For 9 point defects in crystals that contain niobium, the density of states near the Fermi level, outward shift of the neighbours and defect formation energy were calculated in VASP 6.6.1 at the r2SCAN level and are listed below.

```json
[
  {"crystal": "NbW4", "crystal structure": "I4/mmm", "defect": "W vacancy (next to 8 W), cell of 24 atoms", "DOS within 0.4 eV of the Fermi level (states/eV per atom)": 0.5, "mean outward shift of neighbours (Å)": -0.036, "defect formation energy (eV)": 4.4},
  {"crystal": "NbAl3", "crystal structure": "I4/mmm", "defect": "Nb-on-Al antisite (site 2 of 2), cell of 36 atoms", "DOS within 0.4 eV of the Fermi level (states/eV per atom)": 0.3, "mean outward shift of neighbours (Å)": 0.005, "defect formation energy (eV)": 1.5},
  {"crystal": "Nb2W3", "crystal structure": "I4/mmm", "defect": "W-on-Nb antisite, cell of 25 atoms", "DOS within 0.4 eV of the Fermi level (states/eV per atom)": 0.5, "mean outward shift of neighbours (Å)": -0.018, "defect formation energy (eV)": -0.2},
  {"crystal": "TaNb3O8", "crystal structure": "Cmmm", "defect": "Nb vacancy (site 2 of 2), cell of 23 atoms", "DOS within 0.4 eV of the Fermi level (states/eV per atom)": 0.2, "mean outward shift of neighbours (Å)": 0.155, "defect formation energy (eV)": 0.9},
  {"crystal": "NbWSi4", "crystal structure": "Cmmm", "defect": "Si vacancy (next to 3 Nb, 5 Si and 2 W), cell of 35 atoms", "DOS within 0.4 eV of the Fermi level (states/eV per atom)": 0.3, "mean outward shift of neighbours (Å)": 0.019, "defect formation energy (eV)": 3.0},
  {"crystal": "Ti4Nb3Al9", "crystal structure": "P4/mmm", "defect": "Nb vacancy (site 2 of 2), cell of 31 atoms", "DOS within 0.4 eV of the Fermi level (states/eV per atom)": 0.6, "mean outward shift of neighbours (Å)": -0.035, "defect formation energy (eV)": 2.0},
  {"crystal": "NbSiC2", "crystal structure": "R3m", "defect": "Si-on-C antisite (next to 3 Nb and 1 Si), cell of 28 atoms", "DOS within 0.4 eV of the Fermi level (states/eV per atom)": 0.4, "mean outward shift of neighbours (Å)": 0.330, "defect formation energy (eV)": 2.5},
  {"crystal": "Ti2NbCN2", "crystal structure": "Amm2", "defect": "Ti vacancy (site 1 of 4), cell of 23 atoms", "DOS within 0.4 eV of the Fermi level (states/eV per atom)": 0.3, "mean outward shift of neighbours (Å)": 0.071, "defect formation energy (eV)": 4.2},
  {"crystal": "TiNbAlC", "crystal structure": "P-6m2", "defect": "C vacancy, cell of 31 atoms", "DOS within 0.4 eV of the Fermi level (states/eV per atom)": 0.4, "mean outward shift of neighbours (Å)": 0.045, "defect formation energy (eV)": 3.4}
]
```

At the top of the outward shift of the neighbours range sits the Si-on-C antisite in NbSiC2 with 0.330 Å. At the bottom is the W vacancy in NbW4 with −0.036 Å. By and large, density of states near the Fermi level decreases as outward shift of the neighbours increases across these crystals. One exception: the Si-on-C antisite in NbSiC2 has the larger outward shift of the neighbours (0.330 Å against 0.005 Å for the Nb-on-Al antisite in NbAl3), yet its density of states near the Fermi level (0.4 states/eV per atom) is higher than that of the Nb-on-Al antisite in NbAl3 (0.3 states/eV per atom). For the 3 entries that contain carbon, the mean outward shift of the neighbours comes to 0.149 Å. For the rest it is 0.015 Å.

Defect energies here are for neutral defects, with atoms exchanged with the pure elements.